## Formation energy, elastic constant C11 and elastic constant C12 calculated for crystals that contain silver

Calculated values of the formation energy, elastic constant C11 and elastic constant C12 are reported for 10 crystals that contain silver. All calculations were performed with UPET at the PET-OMat-S level.

```json
[
  {"crystal": "AgMo3", "structure": "Fm-3m", "formation energy (eV/atom)": 0.57, "C11 (GPa)": 250, "C12 (GPa)": 185.68},
  {"crystal": "TiCuAg", "structure": "P3m1", "formation energy (eV/atom)": 0.09, "C11 (GPa)": 152, "C12 (GPa)": 88.44},
  {"crystal": "Ni2CuAg", "structure": "Heusler", "formation energy (eV/atom)": 0.24, "C11 (GPa)": 145, "C12 (GPa)": 149.72},
  {"crystal": "Mn2GaAg4Si", "structure": "R-3m", "formation energy (eV/atom)": 0.17, "C11 (GPa)": 139, "C12 (GPa)": 81.00},
  {"crystal": "AgAu3", "structure": "Cu3Au type", "formation energy (eV/atom)": -0.06, "C11 (GPa)": 136, "C12 (GPa)": 115.90},
  {"crystal": "Sr2AgPtAs2", "structure": "P-6m2", "formation energy (eV/atom)": -0.88, "C11 (GPa)": 123, "C12 (GPa)": 70.48},
  {"crystal": "NiAg2Ru", "structure": "Heusler", "formation energy (eV/atom)": 0.64, "C11 (GPa)": 122, "C12 (GPa)": 144.42},
  {"crystal": "ScAgSe2", "structure": "P4/mmm", "formation energy (eV/atom)": -0.95, "C11 (GPa)": 105, "C12 (GPa)": 59.50},
  {"crystal": "MgAg3", "structure": "Cu3Au type", "formation energy (eV/atom)": -0.17, "C11 (GPa)": 94, "C12 (GPa)": 64.98},
  {"crystal": "AgInTe2", "structure": "R3m", "formation energy (eV/atom)": -0.25, "C11 (GPa)": 53, "C12 (GPa)": 32.69}
]
```

Crystals with a higher elastic constant C12 tend to show a higher formation energy as well. This tendency is not followed by AgAu3 and Mn2GaAg4Si. Although the elastic constant C12 of AgAu3 is higher (115.90 GPa against 81.00 GPa), its formation energy of -0.06 eV/atom is lower than the 0.17 eV/atom of Mn2GaAg4Si. The formation energies range from -0.95 eV/atom for ScAgSe2 to 0.64 eV/atom for NiAg2Ru.